**Summary of outward shift of the neighbours, maximum shift of a host atom, defect formation energy and density of states near the Fermi level for point defects in crystals that contain cobalt**

Using the unnamed code with PBE, we calculated the outward shift of the neighbours, maximum shift of a host atom, defect formation energy and density of states near the Fermi level of 13 point defects in crystals that contain cobalt. The table summarizes the values.

| crystal | crystal structure | defect | mean outward shift of neighbours (Å) | max. shift of a host atom (Å) | defect formation energy (eV) | DOS within 0.4 eV of the Fermi level (states/eV per atom) |
|---|---|---|---|---|---|---|
| V3Co2NiSi3 | P3m1 | Si vacancy (next to 4 Co), cell of 35 atoms | -0.2 | 0.7 | 3.1 | 0.6 |
| FeCoB2 | Pmn2_1 | Co-on-B antisite (site 2 of 2), cell of 32 atoms | 0.1 | 0.2 | 3.3 | 0.7 |
| TiVCo2Si2 | Pmn2_1 | Si-on-Co antisite (site 2 of 2), cell of 24 atoms | 0.1 | 0.2 | 0.8 | 0.7 |
| CoAs | Pnma | Co-on-As antisite, cell of 32 atoms | 0.1 | 0.1 | 2.3 | 0.6 |
| CoNiSi2 | P2_1 | Si vacancy (next to 4 Co, 3 Ni and 6 Si), cell of 31 atoms | 0.0 | 0.1 | 0.5 | 0.4 |
| Co3NiSi8 | I4/mmm | Co vacancy (site 1 of 2), cell of 23 atoms | -0.1 | 0.1 | 2.6 | 0.3 |
| CoNi2B3 | Amm2 | B vacancy (site 3 of 4), cell of 35 atoms | 0.0 | 0.1 | 0.3 | 0.5 |
| TiCoNiSi6 | P3m1 | Si vacancy (next to 3 Co, 1 Ni and 6 Si), cell of 35 atoms | 0.0 | 0.1 | 1.9 | 0.4 |
| CoNiSi4 | R-3m | Co-on-Ni antisite, cell of 48 atoms | 0.0 | 0.0 | -0.4 | 0.2 |
| Fe4CoNi3 | Cmmm | Ni vacancy (next to 2 Co, 8 Fe and 2 Ni), cell of 31 atoms | 0.0 | 0.0 | 2.0 | 0.9 |
| MnCoNi6 | P4/mmm | Ni-on-Mn antisite, cell of 32 atoms | 0.0 | 0.0 | 0.5 | 1.3 |
| Fe4Co3Ni | Im-3m | Fe-on-Ni antisite, cell of 32 atoms | 0.0 | 0.0 | -0.4 | 0.8 |
| FeCoNi | P3m1 | Co-on-Fe antisite, cell of 27 atoms | 0.0 | 0.0 | -0.1 | 1.2 |

In most cases, a larger maximum shift of a host atom goes together with a higher defect formation energy. One exception: the B vacancy in CoNi2B3 has a larger maximum shift of a host atom than the Ni vacancy in Fe4CoNi3 (0.1 Å against 0.0 Å), while the defect formation energy of the B vacancy in CoNi2B3 is lower (0.3 eV against 2.0 eV). All defects considered here are neutral. Their energies refer to atoms exchanged with the pure elements.